We look at 14 point defects in crystals that contain lithium in this table. The maximum atomic spin moment, maximum gap near the Fermi level and defect formation energy were calculated with PBEsol, using VASP.

| crystal | crystal structure | defect | max. spin moment of an atom (μB) | max. gap near the Fermi level (eV) | defect formation energy (eV) |
|---|---|---|---|---|---|
| Li2VAlO4 | Pmmn | Li-on-V antisite, cell of 32 atoms | 1.369 | 1.840 | -1.92 |
| LiCl | Immm | Cl vacancy, −2% biaxial strain in the (110) plane, cell of 31 atoms | 0.010 | 3.901 | 0.82 |
| LiMnO2 | Fddd | H interstitial, cell of 33 atoms | 4.143 | 0.504 | 1.13 |
| Li5BrCl4 | Immm | Cl interstitial, cell of 31 atoms | 0.339 | 4.011 | 2.08 |
| Li3N | P6/mmm | Li vacancy (2-fold site), cell of 31 atoms | 0.278 | 1.020 | 2.31 |
| LiSi2N3 | Cmc2_1 | H interstitial, cell of 37 atoms | 0.058 | 3.277 | 2.86 |
| LiInO2 | I4_1/amd | Li-on-In antisite, +1.2% biaxial strain in the (001) plane, cell of 32 atoms | 0.190 | 2.029 | 3.13 |
| Na2LiN3O6 | Imm2 | Na vacancy, cell of 23 atoms | 0.205 | 1.547 | 3.70 |
| SrLi4Se2I2 | P4/mmm | I vacancy (8-fold site), cell of 35 atoms | 0.006 | 1.604 | 3.72 |
| Li4Cd2SiGeO8 | Pm | Cd vacancy (site 1 of 2), cell of 31 atoms | 0.323 | 2.626 | 5.31 |
| LiAlH4 | Cmm2 | Al vacancy, +0.75% biaxial strain in the (110) plane, cell of 47 atoms | 0.231 | 1.666 | 6.42 |
| LiNbF6 | R-3 | Li vacancy, cell of 31 atoms | 0.084 | 5.289 | 7.98 |
| KLiTa2O6 | R3 | Li-on-Ta antisite (site 1 of 2), cell of 30 atoms | 0.824 | 2.065 | 11.95 |
| Li3TaO4 | Pmn2_1 | Li-on-Ta antisite, cell of 32 atoms | 1.057 | 3.356 | 13.01 |

Knowing the maximum gap near the Fermi level of a crystal in this table does not tell you much about its defect formation energy. The Li-on-Ta antisite in Li3TaO4 has the highest defect formation energy in the table, at 13.01 eV. The Li-on-V antisite in Li2VAlO4 has the lowest defect formation energy, at -1.92 eV. Compare the Li-on-In antisite in LiInO2 with the Li-on-Ta antisite in KLiTa2O6. The maximum gap near the Fermi level is almost equal (2.029 eV and 2.065 eV). The defect formation energy is not: 3.13 eV for the Li-on-In antisite in LiInO2, 11.95 eV for the Li-on-Ta antisite in KLiTa2O6.